Gap between filled and empty levels, maximum shift of a host atom and defect formation energy across a set of hydrogen vacancies

The following table summarises calculated gap between filled and empty levels, maximum shift of a host atom and defect formation energy for 9 hydrogen vacancies, obtained with r2SCAN in VASP 6.6.1.

```
crystal    crystal structure                                     defect  gap between filled and empty levels (eV)  max. shift of a host atom (Å)  defect formation energy (eV)
LiH2N                    I-4  H vacancy (site 2 of 2), cell of 31 atoms                                      1.63                          1.126                         2.275
KCuH3                 I4/mcm  H vacancy (1-fold site), cell of 29 atoms                                      0.00                          0.479                         0.314
MnH4Cl2O2               C2/m                H vacancy, cell of 35 atoms                                      0.74                          0.420                         1.655
NaHO                  P2_1/m                H vacancy, cell of 23 atoms                                      1.35                          0.387                         2.629
H4NF                  P6_3mc  H vacancy (site 1 of 2), cell of 35 atoms                                      3.07                          0.238                         3.038
CaGaGeH                 P3m1                H vacancy, cell of 35 atoms                                      0.00                          0.144                         0.532
LaYH6O6                  P-6  H vacancy (site 2 of 2), cell of 27 atoms                                      1.10                          0.124                         2.699
Mg2FeH6                Fm-3m                H vacancy, cell of 35 atoms                                      1.05                          0.107                         1.361
CsCaH3      cubic perovskite                H vacancy, cell of 39 atoms                                      0.79                          0.034                         1.350
```

On the whole, the gap between filled and empty levels follows the defect formation energy, with crystals of higher defect formation energy mostly showing a larger gap between filled and empty levels. A counterexample is provided by the H vacancy in LaYH6O6, whose defect formation energy of 2.699 eV is higher than the 2.275 eV of the H vacancy in LiH2N, while its gap between filled and empty levels of 1.10 eV is smaller than that of the H vacancy in LiH2N, which is 1.63 eV. The 3 crystals that contain oxygen have a mean defect formation energy of 2.328 eV, while the mean for the remaining crystals is 1.478 eV.

Here the defects carry no charge, and each energy refers to exchange of atoms with the pure elements.